# Table of maximum atomic spin moment, mean nearest-neighbour distance and density for crystals that contain chromium

Below are 6 crystals that contain chromium with their maximum atomic spin moment, mean nearest-neighbour distance and density, each calculated with r2SCAN using the unnamed code.

| crystal | max. spin moment of an atom (μB) | mean nearest-neighbour distance (Å) | density (g/cm³) |
|---|---|---|---|
| NaCrS2 (R-3m) | 2.818 | 2.5346 | 3.2 |
| KLaCr2O6 (P4/mmm) | 1.653 | 2.0452 | 5.6 |
| CrN (I4/mmm) | 2.307 | 2.0676 | 6.1 |
| ZrCrMoN3 (P3m1) | 2.410 | 2.1309 | 7.5 |
| CrBiO3 (R3c) | 2.508 | 2.0484 | 8.6 |
| Cr2Pd3Pt5 (Pm) | 3.327 | 2.7416 | 15.6 |

At 2.7416 Å, the mean nearest-neighbour distance of Cr2Pd3Pt5 is the largest in the table. The smallest mean nearest-neighbour distance belongs to KLaCr2O6, with 2.0452 Å. As a rule, the mean nearest-neighbour distance is larger where the maximum atomic spin moment is larger, with some exceptions. CrBiO3 runs against this trend. Its maximum atomic spin moment is larger than that of CrN (2.508 μB against 2.307 μB), yet its mean nearest-neighbour distance is smaller (2.0484 Å against 2.0676 Å).